### Crystals of two elements, net spin moments per atom

I calculated the net spin moments per atom of 14 crystals of two elements with r2SCAN in VASP 6.6.1, and the table below lists the results. The crystal structures were relaxed beforehand with PBEsol, not with the method used here. The mean atomic mass is not a result of the calculations. It follows directly from the formula.

| crystal | net moment per atom (μB) | mean atomic mass (u) |
|---|---|---|
| NiAg (Cmmm) | 0.22 | 83.28 |
| VSi3 (Pm-3n) | 0.35 | 33.80 |
| In4Mo (Immm) | 0.33 | 111.05 |
| CrSb2 (Pnnm) | 0.99 | 98.51 |
| Ti3Co5 (Im-3m) | 0.61 | 54.78 |
| MnAg3 (P4/mmm) | 0.00 | 94.64 |
| Mn3Ga4 (Immm) | 1.33 | 63.39 |
| Co5Ru (C2/m) | 1.64 | 65.96 |
| Fe5Si3 (P6_3/mcm) | 1.10 | 45.44 |
| MnO2 (rutile) | 1.00 | 28.98 |
| CoS2 (Pa-3) | 0.33 | 41.02 |
| FeCo (P2_1/m) | 2.30 | 57.39 |
| MnSb (NiAs type) | 1.67 | 88.35 |
| CrS2 (Pa-3) | 0.68 | 38.71 |

The largest net spin moment per atom here belongs to FeCo, at 2.30 μB. At the other end is MnAg3, with 0.00 μB. I see no clear relation between the net spin moment per atom and the mean atomic mass in this table. A similar net spin moment per atom does not mean a similar mean atomic mass here: CrSb2 has 0.99 μB and 98.51 u, MnO2 has 1.00 μB and 28.98 u.